Density of states near the Fermi level and surface energy in a set of films with (100) faces

This table presents the density of states near the Fermi level and surface energy of 10 films with (100) faces. The values were computed with PBE using SIESTA.

| crystal | crystal structure | film | DOS within 0.2 eV of the Fermi level (states/eV per atom) | surface energy (J/m²) |
|---|---|---|---|---|
| TaNbN2(100) | Imm2 | 4.4 Å | 0.899 | 3.167 |
| ZrNiRuSi2(100) | I-4m2 | 7.7 Å | 0.755 | 2.427 |
| NbWSi4(100) | C2/m | 12.1 Å | 0.536 | 2.171 |
| TiCu(100) | Pnma | 10.4 Å | 1.365 | 1.966 |
| PdPtSi2(100) | Pmn2_1 | 5.3 Å | 0.464 | 1.450 |
| NiRuGe2(100) | P2_1 | 4.8 Å | 0.443 | 1.427 |
| TiWO4(100) | I-4m2 | 5.9 Å | 0.502 | 1.256 |
| SrNb2PbO6(100) | I-42m | 11.5 Å | 0.347 | 1.072 |
| BaSi(100) | Cmcm | 10.1 Å | 0.681 | 0.910 |
| LiLaVO4(100) | P4/nmm | 7.6 Å | 0.319 | 0.819 |

A higher density of states near the Fermi level is usually accompanied by a higher surface energy in this table. An exception is BaSi(100) compared with PdPtSi2(100). Its density of states near the Fermi level is higher: 0.681 states/eV per atom versus 0.464 states/eV per atom. Its surface energy is lower: 0.910 J/m² versus 1.450 J/m². Similarly, whereas TiCu(100) has a higher density of states near the Fermi level than ZrNiRuSi2(100) (1.365 states/eV per atom and 0.755 states/eV per atom respectively), the surface energy of TiCu(100) is lower than that of ZrNiRuSi2(100), with values of 1.966 J/m² and 2.427 J/m². The 3 crystals that contain oxygen have a mean surface energy of 1.049 J/m², compared with 1.931 J/m² for the others. Among the crystals in the table, TaNbN2(100) has the highest surface energy, at 3.167 J/m², while LiLaVO4(100) has the lowest, at 0.819 J/m².